Here 10 crystals of three elements are listed with minimum direct gap and mean nearest-neighbour distance. These values were calculated in VASP with r2SCAN.

\begin{tabular}{lrrr}
\hline
crystal & structure & minimum direct gap (eV) & mean nearest-neighbour distance (Å) \\
\hline
V2ZnO6 & C2/m & 2.5 & 1.75 \\
WSnO5 & C2 & 2.8 & 1.90 \\
CsBaI3 & Pnma & 4.2 & 3.54 \\
MoTeO6 & P4mm & 2.1 & 1.84 \\
Sc4AsN3 & Cm & 1.8 & 2.17 \\
NaBiO2 & R-3m & 1.9 & 2.44 \\
ZrRhAs & half-Heusler & 1.7 & 2.63 \\
Ge3Sn3N8 & R-3m & 0.9 & 1.98 \\
MgSnO3 & R-3 & 3.7 & 2.04 \\
La2TeO2 & I4/mmm & 2.6 & 2.63 \\
\hline
\end{tabular}

Of the crystals in the table, CsBaI3 has the largest mean nearest-neighbour distance, at 3.54 Å. The smallest mean nearest-neighbour distance belongs to V2ZnO6, at 1.75 Å. The mean nearest-neighbour distance does not follow the minimum direct gap in any clear way here.